Comparing volume per atom and formation energy across crystals of space group R-3m

This table lists the volume per atom and formation energy of 10 crystals of space group R-3m. The values were calculated with SevenNet-l3i5 in SevenNet 0.13.0.

```
crystal,volume per atom (Å³),formation energy (eV/atom)
CoPtSi4,14.2,-0.4942
IrRu,14.2,0.0204
HfSnO4,11.2,-2.4124
BaHgO2,25.2,-1.6261
Ti4Cr2AlSn,15.8,-0.2135
MgGeN2,9.8,-0.3673
Y2Hf2InN5,14.3,-1.3961
SnPb4Se5,29.6,-0.5431
PtTe,23.7,-0.3709
Zr2NO,12.3,-2.0887
```

IrRu has a formation energy of 0.0204 eV/atom. This is the highest formation energy in the table. HfSnO4 has the lowest formation energy, at −2.4124 eV/atom. The volume per atom does not show a clear connection to the formation energy here.

IrRu and Y2Hf2InN5 have nearly the same volume per atom, 14.2 Å³ and 14.3 Å³. Their formation energy, however, is clearly different: 0.0204 eV/atom against −1.3961 eV/atom. I split the table into two groups. The 3 crystals that contain oxygen have a mean formation energy of −2.0424 eV/atom. For the rest, the mean is −0.4807 eV/atom.